### Survey of crystals that contain hafnium with respect to formation energy, mean nearest-neighbour distance and density

Calculations with PBE in VASP 6.6.1 were carried out for 11 crystals that contain hafnium. The table gives the resulting formation energy, mean nearest-neighbour distance and density.

| crystal | formation energy (eV/atom) | mean nearest-neighbour distance (Å) | density (g/cm³) |
|---|---|---|---|
| HfSiGe3SnAs8 (Pm) | 0.09 | 2.48 | 5.0 |
| Hf3Ge2 (P6_3/mmc) | -0.10 | 2.64 | 10.0 |
| HfTi2MoSi4 (Pmm2) | -0.39 | 2.59 | 6.5 |
| HfSnSe4 (Cmmm) | -0.66 | 2.67 | 6.2 |
| HfTa2N3 (P2/m) | -1.16 | 2.22 | 14.6 |
| Zr2HfCN2 (P3m1) | -1.53 | 2.29 | 9.0 |
| ZrHf6TiN8 (Fm-3m) | -1.75 | 2.24 | 11.9 |
| Sr3HfMn2O9 (P4/mmm) | -2.60 | 2.10 | 6.2 |
| HfTiSi2O8 (P2) | -2.84 | 1.83 | 5.3 |
| HfTiO4 (I4_1/a) | -3.29 | 1.91 | 7.4 |
| Y4ZrHfO10 (Amm2) | -3.58 | 2.13 | 5.2 |

At the two ends of the range in formation energy are Y4ZrHfO10, with -3.58 eV/atom, and HfSiGe3SnAs8, with 0.09 eV/atom. In general, the mean nearest-neighbour distance is larger where the formation energy is higher, with some exceptions.

The tendency does not hold for HfSiGe3SnAs8 and HfSnSe4: with 0.09 eV/atom the formation energy of HfSiGe3SnAs8 is higher than the -0.66 eV/atom of HfSnSe4, while the mean nearest-neighbour distance of HfSiGe3SnAs8, 2.48 Å, is smaller than that of HfSnSe4, 2.67 Å. The comparison of HfTiSi2O8 with Y4ZrHfO10 gives a further counterexample. Here HfTiSi2O8 has the higher formation energy (-2.84 eV/atom versus -3.58 eV/atom), and its mean nearest-neighbour distance, at 1.83 Å, is nevertheless smaller than the value of 2.13 Å for Y4ZrHfO10. Among the crystals in the table, 4 contain oxygen. Their mean formation energy is -3.08 eV/atom, while that of the rest is -0.79 eV/atom.